Calculations with optB88-vdW in CP2K 2026.2 supply the density of states near the Fermi level and outward shift of the neighbours of the 6 point defects in crystals that contain tellurium shown below.

| crystal | crystal structure | defect | DOS within 0.4 eV of the Fermi level (states/eV per atom) | mean outward shift of neighbours (Å) |
|---|---|---|---|---|
| TaWTeS3 | P3m1 | W-on-S antisite (site 2 of 3), cell of 24 atoms | 0.412 | -0.246 |
| GeSb2Te4 | R-3m | Sb-on-Te antisite (next to 3 Ge and 3 Te), cell of 28 atoms | 0.470 | -0.061 |
| Zr2HfNbTe8 | C2/m | Te vacancy (site 2 of 4), cell of 23 atoms | 0.472 | 0.419 |
| Ge3Bi2Te6 | R3m | Te vacancy (site 2 of 6), cell of 32 atoms | 0.355 | 0.312 |
| HfSnTe4 | Imma | Te vacancy (next to 1 Hf and 2 Sn), cell of 23 atoms | 0.478 | 0.225 |
| NbWTeSe3 | P3m1 | W vacancy, cell of 23 atoms | 0.640 | 0.022 |

The values of density of states near the Fermi level lie between 0.355 states/eV per atom, found for the Te vacancy in Ge3Bi2Te6, and 0.640 states/eV per atom, found for the W vacancy in NbWTeSe3. No clear relation between the outward shift of the neighbours and the density of states near the Fermi level can be discerned in this table.